### Band gap on the k-point mesh, formation energy and maximum atomic spin moment in crystals of space group Ima2, calculated values

For 21 crystals of space group Ima2, the table gives the band gap on the k-point mesh, formation energy and maximum atomic spin moment as calculated with PBE+U using VASP 6.6.1. Gaps under 0.1 eV are given as zero.

| crystal | gap on the k-point mesh (eV) | formation energy (eV/atom) | max. spin moment of an atom (μB) |
|---|---|---|---|
| Sr2CrBiO5 | 0.4 | -2.336 | 3.0 |
| Li2ZnCrF7 | 3.8 | -2.965 | 2.9 |
| Fe2Pb2O7 | 0.0 | -1.352 | 4.2 |
| RbVReO6 | 1.3 | -2.289 | 1.0 |
| Mg2GaNiO5 | 0.0 | -2.188 | 1.4 |
| Sr2MnInO5 | 1.2 | -2.538 | 3.7 |
| Sr2VMnO5 | 0.0 | -2.716 | 4.3 |
| Li2MnRhF7 | 1.7 | -2.630 | 4.6 |
| Cd2FeNiO5 | 0.0 | -1.274 | 4.2 |
| Sr2LuFeO5 | 2.6 | -3.031 | 4.2 |
| Ba2MnGaO5 | 0.0 | -2.597 | 4.0 |
| CrAlCd2O5 | 0.6 | -2.008 | 2.9 |
| Ca2ScCoO5 | 1.6 | -2.931 | 3.0 |
| Na2ZnFeF7 | 3.0 | -2.804 | 4.4 |
| Ni2SnPbO7 | 0.0 | -1.228 | 1.4 |
| Nb2CdFeO7 | 1.9 | -2.428 | 3.8 |
| BaNa4GdSi8 | 0.0 | -0.096 | 7.0 |
| Na2LiCrF7 | 0.9 | -2.916 | 2.0 |
| Ca2GaCoO5 | 0.8 | -2.509 | 2.9 |
| Ca2MnNiO5 | 0.0 | -2.362 | 3.1 |
| Li2CrHgF7 | 1.9 | -2.702 | 2.9 |

With almost equal formation energy, -2.965 eV/atom for Li2ZnCrF7 and -2.916 eV/atom for Na2LiCrF7, the two differ clearly in band gap on the k-point mesh: 3.8 eV against 0.9 eV. As a rule, the band gap on the k-point mesh is smaller where the formation energy is higher, with some exceptions. One exception is RbVReO6. It has a higher formation energy than Sr2VMnO5, -2.289 eV/atom against -2.716 eV/atom, but a larger band gap on the k-point mesh, 1.3 eV against 0.0 eV. Crystals that contain fluorine, 5 in number, average 2.3 eV in band gap on the k-point mesh. The remaining ones average 0.7 eV.